Minimum optical phonon frequency and density in a set of crystals that contain sulfur

This entry holds the minimum optical phonon frequency and density of 12 crystals that contain sulfur, as calculated with MACE-MPA-0+D3(BJ) in MACE 0.3.16.

| crystal | structure | min. optical phonon at Γ (cm⁻¹) | density (g/cm³) |
|---|---|---|---|
| YBiS2O | P4/nmm | 33.9 | 5.95 |
| BiSbS3 | R3m | 47.7 | 5.72 |
| In2Se2S | P3m1 | −41.4 | 5.60 |
| Mo2SeS3 | P3m1 | 23.1 | 5.55 |
| MgZnPbS3 | Imm2 | −123.5 | 5.48 |
| GeSn3Se3S5 | Pm | 26.5 | 5.03 |
| HfTiS4 | P-3m1 | 29.0 | 4.84 |
| LaAlS3 | R-3c | 32.7 | 4.37 |
| Ti2Sn3S10 | C2/m | 55.8 | 4.14 |
| As4S3O3 | C2 | 26.9 | 3.58 |
| Mg2TeS | P3m1 | 59.8 | 3.15 |
| PS2 | C2/m | −168.3 | 2.47 |

The highest minimum optical phonon frequency in the table belongs to Mg2TeS (59.8 cm⁻¹), the lowest to PS2 (−168.3 cm⁻¹). In this table I see no clear relation between minimum optical phonon frequency and density. A pair close in minimum optical phonon frequency but not in density is GeSn3Se3S5 and As4S3O3: minimum optical phonon frequency 26.5 cm⁻¹ and 26.9 cm⁻¹, density 5.03 g/cm³ and 3.58 g/cm³.

When the table shows a phonon frequency below zero, it should be read as imaginary. That points to a structure that is not stable as it stands in this form. It should be kept in mind that calculations like these do not show which of the crystals can be made. Some have so far been described only on paper.